# Results for crystals of space group I4mm: mean nearest-neighbour distance, density and density of states near the Fermi level

The mean nearest-neighbour distance, density and density of states near the Fermi level given here for 13 crystals of space group I4mm were obtained by calculation, with PBEsol as the method and the unnamed code as the code.

\begin{tabular}{lrrr}
\hline
crystal & mean nearest-neighbour distance (Å) & density (g/cm³) & DOS within 0.2 eV of the Fermi level (states/eV per atom) \\
\hline
BaSrOsO4 & 2.1502 & 8.02 & 0.417 \\
Ti2SnN2O & 2.0590 & 5.64 & 0.333 \\
BaSrIrO4 & 2.1487 & 8.02 & 0.520 \\
SrAuSi3 & 2.6478 & 6.45 & 0.250 \\
ThRhSi3 & 2.5066 & 8.09 & 0.358 \\
SrMgOsO4 & 1.9887 & 6.92 & 0.368 \\
HfTa2Nb2N5 & 2.1821 & 12.34 & 0.357 \\
TaNbMo & 2.7544 & 12.24 & 0.875 \\
TiNbMo & 2.7109 & 8.07 & 1.397 \\
SnSb & 2.8866 & 6.82 & 0.345 \\
SnAs & 2.7036 & 6.64 & 0.268 \\
ThCoSi3 & 2.4095 & 7.77 & 0.355 \\
SnP & 2.6122 & 5.74 & 0.247 \\
\hline
\end{tabular}

Looking at the density of states near the Fermi level column, TiNbMo stands at the top with 1.397 states/eV per atom, whereas SnP, at 0.247 states/eV per atom, has the lowest density of states near the Fermi level of the table. Across the table, crystals with a higher density of states near the Fermi level mostly have a higher density as well, although the link is not strict. The comparison between BaSrIrO4 and HfTa2Nb2N5 departs from this pattern, since BaSrIrO4 has the higher density of states near the Fermi level, 0.520 states/eV per atom against 0.357 states/eV per atom, while its density is lower, 8.02 g/cm³ against 12.34 g/cm³. The comparison of BaSrOsO4 with ThRhSi3 gives another exception. Although the density of states near the Fermi level of BaSrOsO4 is higher at 0.417 states/eV per atom, against 0.358 states/eV per atom for ThRhSi3, its density of 8.02 g/cm³ is lower than the 8.09 g/cm³ found for ThRhSi3. A similar density of states near the Fermi level, 0.357 states/eV per atom for HfTa2Nb2N5 and 0.355 states/eV per atom for ThCoSi3, does not lead to a similar density here: the values are 12.34 g/cm³ and 7.77 g/cm³.